This table covers 11 crystals of four elements. It shows maximum zone-centre phonon frequency without LO shift and minimum optical phonon frequency. Each value is a PET-OMat-S result from UPET 0.3.1.

\begin{tabular}{lrr}
\hline
crystal & max. phonon at Γ, no LO shift (cm⁻¹) & min. optical phonon at Γ (cm⁻¹) \\
\hline
ScAlBN3 (P-3m1) & 1066 & -392 \\
Sn2Pb2TeS3 (Pmmm) & 188 & -111 \\
Cs2SnPbCl6 (P4/mmm) & 226 & -71 \\
Nb2Si3Sn2C3 (R3m) & 874 & -58 \\
Si5SnPbC5 (Cm) & 737 & -43 \\
InAu2BS4 (I-4) & 576 & -31 \\
KCuMoN2 (P-4m2) & 465 & 45 \\
ZrHfGe2O8 (Pmmm) & 847 & 47 \\
MgNi2AgGe2 (Pmn2\_1) & 259 & 60 \\
AlNi2Cu4Pt (R-3m) & 311 & 81 \\
AlFePtRh (Pmmm) & 276 & 93 \\
\hline
\end{tabular}

Maximum zone-centre phonon frequency without LO shift and minimum optical phonon frequency do not follow each other in any clear way in this set. At the top of the range is ScAlBN3, with the highest maximum zone-centre phonon frequency without LO shift: 1066 cm⁻¹. At the bottom is Sn2Pb2TeS3, with 188 cm⁻¹. A minus sign marks an imaginary phonon frequency in this table. Such a mode shows that the structure is not stable in this form.